This table lists the electron affinity and minimum direct gap of 14 sheets that contain selenium, calculated with r2SCAN in VASP. All calculations start from structures previously relaxed with r2SCAN+D3(BJ).

```
crystal                         form  electron affinity (eV)  minimum direct gap (eV)
AlSe                        2 layers                   3.418                    2.798
GaIn5Te3Se3             single layer                   3.943                    1.970
PtSeS                   single layer                   4.447                    1.957
Hf3SeS5                     2 layers                   5.081                    1.931
PtSe2                   single layer                   4.359                    1.799
GaIn2Se3                    2 layers                   4.198                    1.667
In4Se3S                     2 layers                   4.384                    1.626
ZrHf4Se10               single layer                   4.968                    1.604
Mo2TeSe2S                   2 layers                   4.130                    1.444
ZrHf2Se2S4                  2 layers                   5.123                    1.250
Bi2TeSe2     turned 180°, Se over Te                   4.694                    1.157
Bi2Te2Se                    2 layers                   4.545                    0.847
GeSn2Se6                    2 layers                   5.533                    0.591
HfTiSe2S2               single layer                   5.588                    0.245
```

As a tendency, the electron affinity is smaller for crystals whose minimum direct gap is larger. The tendency does not hold for Hf3SeS5 and Mo2TeSe2S. Although the minimum direct gap of Hf3SeS5 is larger (1.931 eV compared with 1.444 eV), its electron affinity, 5.081 eV, is larger than that of Mo2TeSe2S, 4.130 eV. The minimum direct gap ranges from 0.245 eV for HfTiSe2S2 to 2.798 eV for AlSe.